The table lists the Debye temperature and volume per atom of 8 crystals that contain cobalt, calculated with PET-OMat-S in UPET 0.3.1. No calculation is needed for the mean atomic mass, which follows from the composition given by the formula.

```
crystal,elastic Debye temperature (K),mean atomic mass (u),volume per atom (Å³)
CoW4P (P4/mcc),342.50,137.54,14.21
CoIr (P4/mmm),421.87,125.58,12.61
Co2NiMo2 (I4/mmm),360.15,73.69,12.79
CoNi2Cu2 (R3m),434.12,60.68,11.14
Co2Cu (C2/m),432.73,60.47,11.17
FeCo3Ni (R3m),442.03,58.27,11.00
Fe9Co5Ni2 (P4/mmm),403.11,57.17,11.51
MgCo4S6 (R-3),474.69,41.13,14.13
```

Among these crystals, MgCo4S6 has the highest Debye temperature (474.69 K) and CoW4P the lowest Debye temperature (342.50 K). Mean atomic mass and Debye temperature are negatively correlated in this set: crystals whose mean atomic mass is higher mostly have a lower Debye temperature. One exception concerns CoNi2Cu2 and Fe9Co5Ni2. The mean atomic mass is higher for CoNi2Cu2 (60.68 u) than for Fe9Co5Ni2 (57.17 u), whereas the Debye temperature is higher for CoNi2Cu2 (434.12 K) than for Fe9Co5Ni2 (403.11 K).